The table summarizes the outward shift of the neighbours, defect formation energy and gap between filled and empty levels computed for 17 point defects in crystals that contain zinc, using the PBEsol method as implemented in VASP.

```json
[
  {"crystal": "ZnCdGe2O6", "crystal structure": "R3", "defect": "Ge vacancy (site 2 of 2), cell of 39 atoms", "mean outward shift of neighbours (Å)": 0.3, "defect formation energy (eV)": 10.238, "gap between filled and empty levels (eV)": 0.0},
  {"crystal": "MgZn3HgS5", "crystal structure": "R3m", "defect": "Hg-on-Zn antisite (site 3 of 3), cell of 30 atoms", "mean outward shift of neighbours (Å)": 0.2, "defect formation energy (eV)": 1.285, "gap between filled and empty levels (eV)": 0.9},
  {"crystal": "HfZn2GeO6", "crystal structure": "R3", "defect": "Zn vacancy (site 2 of 2), cell of 39 atoms", "mean outward shift of neighbours (Å)": 0.2, "defect formation energy (eV)": 5.130, "gap between filled and empty levels (eV)": 0.0},
  {"crystal": "MgZn3CdSe5", "crystal structure": "Imm2", "defect": "Cd-on-Zn antisite (site 2 of 3), cell of 30 atoms", "mean outward shift of neighbours (Å)": 0.2, "defect formation energy (eV)": 0.233, "gap between filled and empty levels (eV)": 1.2},
  {"crystal": "ZnCd3Te4", "crystal structure": "P-43m", "defect": "Cd-on-Zn antisite, cell of 32 atoms", "mean outward shift of neighbours (Å)": 0.2, "defect formation energy (eV)": 0.019, "gap between filled and empty levels (eV)": 0.8},
  {"crystal": "ZnCdSeS", "crystal structure": "Pmc2_1", "defect": "Se-on-S antisite, cell of 32 atoms", "mean outward shift of neighbours (Å)": 0.1, "defect formation energy (eV)": 0.191, "gap between filled and empty levels (eV)": 1.0},
  {"crystal": "Mg4ZnO5", "crystal structure": "R-3m", "defect": "Zn-on-Mg antisite (site 2 of 2), cell of 40 atoms", "mean outward shift of neighbours (Å)": 0.0, "defect formation energy (eV)": 2.838, "gap between filled and empty levels (eV)": 3.3},
  {"crystal": "MgZn3O4", "crystal structure": "Amm2", "defect": "Zn-on-Mg antisite, cell of 32 atoms", "mean outward shift of neighbours (Å)": 0.0, "defect formation energy (eV)": 2.441, "gap between filled and empty levels (eV)": 1.0},
  {"crystal": "ZnCd2HgTe4", "crystal structure": "P3m1", "defect": "Hg-on-Cd antisite (site 2 of 2), cell of 32 atoms", "mean outward shift of neighbours (Å)": 0.0, "defect formation energy (eV)": 0.498, "gap between filled and empty levels (eV)": 0.1},
  {"crystal": "Mg3Zn2O5", "crystal structure": "C2/m", "defect": "Mg-on-Zn antisite, cell of 30 atoms", "mean outward shift of neighbours (Å)": 0.0, "defect formation energy (eV)": -2.884, "gap between filled and empty levels (eV)": 2.7},
  {"crystal": "ZnO", "crystal structure": "I4/mmm", "defect": "O vacancy, −0.8% biaxial strain in the (001) plane, cell of 31 atoms", "mean outward shift of neighbours (Å)": -0.1, "defect formation energy (eV)": 1.394, "gap between filled and empty levels (eV)": 1.3},
  {"crystal": "ZnAl4CdO8", "crystal structure": "Cm", "defect": "O vacancy (site 8 of 8), cell of 27 atoms", "mean outward shift of neighbours (Å)": -0.1, "defect formation energy (eV)": 2.608, "gap between filled and empty levels (eV)": 2.2},
  {"crystal": "ZnHgS2", "crystal structure": "R3m", "defect": "Zn-on-Hg antisite, cell of 28 atoms", "mean outward shift of neighbours (Å)": -0.2, "defect formation energy (eV)": -1.394, "gap between filled and empty levels (eV)": 0.5},
  {"crystal": "HgZnTe2", "crystal structure": "P-4m2", "defect": "Zn vacancy, cell of 31 atoms", "mean outward shift of neighbours (Å)": -0.2, "defect formation energy (eV)": 1.865, "gap between filled and empty levels (eV)": 0.0},
  {"crystal": "Zn4Te3Se", "crystal structure": "P-4m2", "defect": "Zn vacancy (next to 4 Te), cell of 31 atoms", "mean outward shift of neighbours (Å)": -0.2, "defect formation energy (eV)": 2.176, "gap between filled and empty levels (eV)": 0.0},
  {"crystal": "MgZn5Se3S3", "crystal structure": "P3m1", "defect": "Se vacancy (site 3 of 3), cell of 35 atoms", "mean outward shift of neighbours (Å)": -0.3, "defect formation energy (eV)": 3.471, "gap between filled and empty levels (eV)": 1.6},
  {"crystal": "Zn3Hg2Se3S2", "crystal structure": "R3m", "defect": "Hg vacancy (next to 1 S and 3 Se), cell of 29 atoms", "mean outward shift of neighbours (Å)": -0.4, "defect formation energy (eV)": 1.398, "gap between filled and empty levels (eV)": 0.0}
]
```

Among the crystals listed, the Ge vacancy in ZnCdGe2O6 exhibits the highest defect formation energy, at 10.238 eV, while the Mg-on-Zn antisite in Mg3Zn2O5 exhibits the lowest, at −2.884 eV. Within this table, the gap between filled and empty levels shows no systematic dependence on the defect formation energy.